## Crystals that contain tantalum: calculated mean nearest-neighbour distance and formation energy

This table collects the mean nearest-neighbour distance and formation energy of 16 crystals that contain tantalum. Each value was calculated in VASP with r2SCAN.

| crystal | structure | mean nearest-neighbour distance (Å) | formation energy (eV/atom) |
|---|---|---|---|
| TaW6 | Fmmm | 2.7411 | -0.034 |
| TaNbW2 | Pmmm | 2.7878 | -0.051 |
| Hf2TaC | Imm2 | 2.3009 | -0.164 |
| Ta3Ru | Cmcm | 2.7153 | -0.224 |
| Ti2TaWSi4 | Pmm2 | 2.6125 | -0.289 |
| TaNbWMoAs8 | Cm | 2.5785 | -0.374 |
| TaNbMo2As8 | P1 | 2.5869 | -0.406 |
| TaRh6W | P4/mmm | 2.7053 | -0.442 |
| ZrTiTa4Si12 | P2 | 2.5632 | -0.476 |
| TaAlCoRu | P4mm | 2.5975 | -0.485 |
| Ta2Mo2CN | P2/m | 2.1332 | -0.525 |
| Ta2NbCN2 | Pm | 2.0912 | -1.045 |
| TaNbP2 | Imm2 | 2.5309 | -1.058 |
| K3TaO8 | I-42m | 1.8470 | -1.604 |
| SrTaO3 | cubic perovskite | 2.1862 | -3.147 |
| ScTaO4 | I-4m2 | 1.9939 | -3.477 |

The highest formation energy in the table belongs to TaW6 (-0.034 eV/atom), the lowest to ScTaO4 (-3.477 eV/atom). In general, a higher formation energy goes with a larger mean nearest-neighbour distance, although the trend is not strict. The comparison of Hf2TaC with TaRh6W departs from the trend: the formation energy is -0.164 eV/atom for Hf2TaC and -0.442 eV/atom for TaRh6W, but the mean nearest-neighbour distance is 2.3009 Å and 2.7053 Å, so Hf2TaC has the smaller value. Ta2NbCN2 and TaNbP2 have nearly the same formation energy, -1.045 eV/atom and -1.058 eV/atom, but clearly different values of mean nearest-neighbour distance, 2.0912 Å and 2.5309 Å.